For this exercise we took 8 crystals that contain niobium and calculated their densities of states near the Fermi level with PBEsol, using GPAW. The results are in the table. Before these calculations, the crystal structures had been relaxed with PBE. We did not calculate the mean atomic mass. It came straight from the formula of each crystal.

| crystal | DOS within 0.2 eV of the Fermi level (states/eV per atom) | mean atomic mass (u) |
|---|---|---|
| SrNbO3 (cubic perovskite) | 0.245 | 45.70 |
| NbWO5 (I4mm) | 0.279 | 50.96 |
| HfNbO4 (Cmmm) | 0.487 | 55.90 |
| SrNb2PbO6 (P4/mmm) | 0.324 | 57.66 |
| BaSrHfNbO6 (F-43m) | 0.226 | 59.23 |
| Ti2Nb (P-3m1) | 1.366 | 62.88 |
| NbWCN (Pmm2) | 0.119 | 75.69 |
| Ta2NbGe6 (C222) | 0.394 | 98.95 |

In this set of crystals, the mean atomic mass told us little about the density of states near the Fermi level. We saw no clear pattern between them. The density of states near the Fermi level was highest for Ti2Nb at 1.366 states/eV per atom and lowest for NbWCN at 0.119 states/eV per atom.